This table lists ionisation energy, electron affinity and minimum direct gap for 14 sheets that contain tellurium. All values were calculated with r2SCAN+rVV10 in VASP. The crystal structures were relaxed with PBE+D3(BJ) before these calculations.

| crystal | form | ionisation energy (eV) | electron affinity (eV) | minimum direct gap (eV) |
|---|---|---|---|---|
| Hf2TeSe3 | single layer | 5.3 | 5.07 | 0.2 |
| Sc2Te3 | 2 layers | 5.5 | 4.92 | 1.3 |
| Bi2TeSe2 | 3 layers | 5.7 | 4.79 | 0.9 |
| GaSbTeSe2 | 2 layers | 5.2 | 4.76 | 0.8 |
| Sb2TeSe2 | single layer | 5.6 | 4.52 | 1.1 |
| Bi2Te2S | 2 layers | 5.3 | 4.51 | 0.8 |
| Bi5SbTe8Se | 2 layers | 5.1 | 4.47 | 0.6 |
| Bi2Sb2Te5Se | single layer | 5.3 | 4.37 | 1.2 |
| As2Te3 | 3 layers | 4.9 | 4.30 | 0.6 |
| Bi3SbTe6 | single layer | 5.4 | 4.26 | 1.3 |
| Sb2Te3 | 2 layers | 4.7 | 4.23 | 0.5 |
| InTe | 3 layers | 5.1 | 4.18 | 1.2 |
| MoTe2 | turned 180°, Te over Mo | 4.9 | 3.94 | 1.2 |
| GaTe | turned 180°, Te over a hollow | 5.0 | 3.91 | 1.6 |

The electron affinity ranges from 3.91 eV for GaTe to 5.07 eV for Hf2TeSe3. Crystals with a higher ionisation energy mostly have a larger electron affinity as well.

Sb2TeSe2 and Hf2TeSe3 run against this tendency. The ionisation energy of Sb2TeSe2 is higher, at 5.6 eV against 5.3 eV. Yet its electron affinity is smaller, at 4.52 eV against 5.07 eV. For the 6 crystals that contain selenium, the electron affinity averages 4.66 eV. For all others it averages 4.28 eV.